Computed density, volume per atom, formation energy and shear modulus of crystals that contain silicon

The data cover 11 crystals that contain silicon. For each one the table gives the density, volume per atom, formation energy and shear modulus. We calculated them with PET-OMat-S, using UPET.

| crystal | density (g/cm³) | volume per atom (Å³) | formation energy (eV/atom) | shear modulus (GPa) |
|---|---|---|---|---|
| AlW6SiC4 (P-6m2) | 13.55 | 12.32 | 0.101 | 115 |
| IrRuSi4 (R-3m) | 7.22 | 15.54 | -0.401 | 47 |
| HfIrSi2 (Pmma) | 11.07 | 16.00 | -0.549 | 61 |
| ZrTi2VSi4 (Cmmm) | 4.78 | 15.20 | -0.470 | 33 |
| SiGe3Sn6Pb2 (C2) | 5.79 | 32.80 | 0.130 | 22 |
| Ta2Mo8Si3Ge3 (C2) | 9.78 | 15.19 | -0.260 | 101 |
| VW2MoSi8 (P4/mmm) | 7.60 | 13.45 | -0.395 | 154 |
| WMoSi4 (C2/m) | 7.96 | 13.63 | -0.409 | 160 |
| CoNiSi2Ge2 (P4mm) | 6.25 | 14.13 | -0.280 | 38 |
| W2Mo2Si7Ge (P4mm) | 8.29 | 13.83 | -0.349 | 154 |
| ZrCo2Si6 (P-3m1) | 4.71 | 14.79 | -0.433 | 61 |

The table shows a trend. Where the volume per atom is larger, the shear modulus is mostly lower. The trend does not hold for HfIrSi2 and CoNiSi2Ge2. Volume per atom: 16.00 Å³ for HfIrSi2, 14.13 Å³ for CoNiSi2Ge2. Shear modulus: 61 GPa for HfIrSi2, 38 GPa for CoNiSi2Ge2. So HfIrSi2 has the larger volume per atom, but its shear modulus is higher.